### Calculated elastic constant C13, Poisson's ratio, maximum zone-centre phonon frequency without LO shift and Young's modulus for crystals of space group R3m that contain tin

We start from 8 crystals of space group R3m that contain tin. For each of them the table gives the elastic constant C13, Poisson's ratio, maximum zone-centre phonon frequency without LO shift and Young's modulus, calculated at the SevenNet-l3i5 level with SevenNet 0.13.0.

| crystal | C13 (GPa) | Poisson's ratio | max. phonon at Γ, no LO shift (cm⁻¹) | Young's modulus (GPa) |
|---|---|---|---|---|
| Si3GeSn2C4 | 92 | 0.30 | 927.72 | 174 |
| ZrSnO3 | 67 | 0.34 | 525.73 | 107 |
| Si3Sn7 | 28 | 0.33 | 404.52 | 43 |
| ZrHf2SnS8 | 54 | 0.33 | 337.38 | 63 |
| Sn4TeS7 | 20 | 0.29 | 296.62 | 41 |
| SiSn2Pb | 32 | 0.37 | 296.20 | 33 |
| MgSnAs2 | 28 | 0.36 | 271.94 | 36 |
| CaZrPd2Sn2 | 59 | 0.37 | 181.45 | 62 |

In most cases, the crystal with the higher Young's modulus also has the higher elastic constant C13. Sn4TeS7 and SiSn2Pb go against this. The Young's modulus is higher for Sn4TeS7 (41 GPa) than for SiSn2Pb (33 GPa), whereas the elastic constant C13 of Sn4TeS7, 20 GPa, is lower than that of SiSn2Pb, 32 GPa.